## Crystals of three elements: net spin moment per atom and band gap

This page collects calculated net spin moment per atom and band gap for 7 crystals of three elements. The calculations used revTPSS in VASP. All calculations start from structures relaxed with r2SCAN. The mean atomic mass is not a calculated result. It follows from the formula.

| crystal | net moment per atom (μB) | band gap (eV) | mean atomic mass (u) |
|---|---|---|---|
| NiCO3 (R-3c) | 0.00 | 2.116 | 23.74 |
| NiSb2O6 (P-31m) | 0.22 | 1.307 | 44.25 |
| CoPtF6 (R-3) | 0.38 | 1.273 | 46.00 |
| MnFeSb (P-62m) | 1.65 | 0.000 | 77.51 |
| Mn2TeSe (P4/mmm) | 0.00 | 0.410 | 79.11 |
| Fe3Co2Pt (P-3m1) | 2.17 | 0.000 | 80.08 |
| MnCoPt6 (P4/mmm) | 0.92 | 0.000 | 160.54 |

Among the entries, 3 contain manganese. Their band gap averages 0.137 eV, while the other crystals average 1.174 eV. On the whole, the mean atomic mass is lower in crystals whose band gap is larger. An example against the trend: Mn2TeSe has a band gap of 0.410 eV, MnFeSb one of 0.000 eV. The mean atomic mass of Mn2TeSe is 79.11 u, which is higher than 77.51 u for MnFeSb.